**Point defects in crystals that contain indium and their maximum shift of a host atom and defect formation energy**

The table below holds 12 point defects in crystals that contain indium. Its columns give the maximum shift of a host atom and defect formation energy. The values come from calculations with PBEsol in VASP.

```
crystal     crystal structure                                                    defect  max. shift of a host atom (Å)  defect formation energy (eV)
In3Sb2As                 P3m1                              As vacancy, cell of 23 atoms                            1.0                           2.0
Ga2In5P7                 Imm2          Ga-on-P antisite (site 2 of 4), cell of 28 atoms                            0.1                           2.0
InAlN2                   P3m1                Al vacancy (site 2 of 2), cell of 31 atoms                            0.3                           8.9
AlGa2InSe6                 R3                         Ga interstitial, cell of 31 atoms                            1.9                          -0.2
GaIn2N3                  Imm2                          H interstitial, cell of 31 atoms                            0.6                           0.7
GaInSb2                 P-4m2                          F interstitial, cell of 33 atoms                            0.0                          -2.0
Al3In3AsP5               P3m1         In-on-Al antisite (site 3 of 3), cell of 36 atoms                            0.2                           0.5
InSb                     Cmcm                In vacancy (site 1 of 2), cell of 23 atoms                            1.0                           0.9
Al2Ga5InN8              I-4m2                         Li interstitial, cell of 33 atoms                            0.1                           1.7
Y4AlInN6                 P3m1                 Y vacancy (site 1 of 4), cell of 35 atoms                            0.2                           9.1
YSc3In2N6                Amm2  N vacancy (next to 2 In, 3 Sc and 1 Y), cell of 23 atoms                            0.2                           2.3
GaIn3As3P                Pmm2         As-on-In antisite (site 1 of 3), cell of 32 atoms                            0.0                           1.7
```

- For these crystals, the defect formation energy and the maximum shift of a host atom appear unrelated.
- The mean defect formation energy is 4.5 eV for the 5 crystals that contain nitrogen. It is 0.7 eV for the others.
- The range of the defect formation energy runs from -2.0 eV for the F interstitial in GaInSb2 to 9.1 eV for the Y vacancy in Y4AlInN6.

The defects are neutral. Their energies are for atoms exchanged with the pure elements.